Each of the 9 films that contain oxygen in the table was calculated with PBEsol using SIESTA, and the columns give their density of states near the Fermi level and maximum atomic spin moment. These calculations start from structures relaxed with r2SCAN, not with the method used for the properties themselves.

| crystal | crystal structure | film | DOS within 0.2 eV of the Fermi level (states/eV per atom) | max. spin moment of an atom (μB) |
|---|---|---|---|---|
| VO2(101) | P4_2/mnm | 9.5 Å | 0.341 | 1.4 |
| NbCrO4(100) | I-4m2 | 5.8 Å | 0.269 | 2.6 |
| TiFeO3(0001) | R-3 | 9.2 Å | 0.479 | 3.6 |
| Ba2FeBiO6(110) | Fm-3m | 11.7 Å | 0.060 | 2.6 |
| TiRuO4(010) | Cmmm | 13.2 Å | 0.604 | 0.8 |
| La2CoCuO6(11-20) | R-3 | 8.2 Å | 0.626 | 2.0 |
| NaNiO2(100) | C2/m | 7.5 Å | 0.432 | 0.6 |
| Sr2FeO3(010) | Immm | 7.6 Å | 0.596 | 3.3 |
| Sr2VO4(001) | I4/mmm | 6.3 Å | 0.385 | 0.7 |

- Of the crystals listed, TiFeO3(0001) has the largest maximum atomic spin moment, 3.6 μB, and NaNiO2(100) the smallest, 0.6 μB.
- For these crystals, the density of states near the Fermi level and the maximum atomic spin moment appear to be unrelated.
- Among the entries, 3 crystals contain iron. Their maximum atomic spin moment averages 3.2 μB, while the others average 1.4 μB.